Caesium vacancies and their calculated defect formation energy, maximum shift of a host atom and outward shift of the neighbours

This table reports calculated defect formation energy, maximum shift of a host atom and outward shift of the neighbours for 11 caesium vacancies. The calculations were made with r2SCAN in the unnamed code.

| crystal | crystal structure | defect | defect formation energy (eV) | max. shift of a host atom (Å) | mean outward shift of neighbours (Å) |
|---|---|---|---|---|---|
| CsCd4As3 | R-3m | Cs vacancy, cell of 31 atoms | 2.26 | 0.06 | -0.01 |
| CsO2 | I4/mmm | Cs vacancy, −2% biaxial strain in the (001) plane, cell of 23 atoms | 3.96 | 0.14 | 0.02 |
| CsVBr3 | P6_3/mmc | Cs vacancy, cell of 29 atoms | 3.05 | 0.06 | 0.03 |
| Cs2LiYCl6 | Fm-3m | Cs vacancy, cell of 29 atoms | 6.23 | 0.07 | 0.04 |
| CsSeO4 | I4_1/amd | Cs vacancy, cell of 23 atoms | 7.07 | 0.21 | 0.06 |
| Cs2SnI5Br | I4mm | Cs vacancy, cell of 35 atoms | 4.77 | 0.22 | 0.06 |
| Cs3NbO8 | I-42m | Cs vacancy (12-fold site), cell of 47 atoms | 4.31 | 0.22 | 0.08 |
| Cs2SiF6 | Fm-3m | Cs vacancy, cell of 35 atoms | 7.85 | 0.09 | 0.08 |
| ThCs2Cl6 | P-3m1 | Cs vacancy, cell of 26 atoms | 6.31 | 0.14 | 0.09 |
| CsGeI3 | R3m | Cs vacancy, cell of 44 atoms | 4.06 | 0.17 | 0.09 |
| CsCl | CsCl type | Cs vacancy, cell of 31 atoms | 0.85 | 0.23 | 0.12 |

Among these crystals, the defect formation energy reaches its maximum of 7.85 eV for the Cs vacancy in Cs2SiF6 and its minimum of 0.85 eV for the Cs vacancy in CsCl. The outward shift of the neighbours does not follow the defect formation energy in any evident way here. The defect energies are for neutral defects, with atoms exchanged with the pure elements.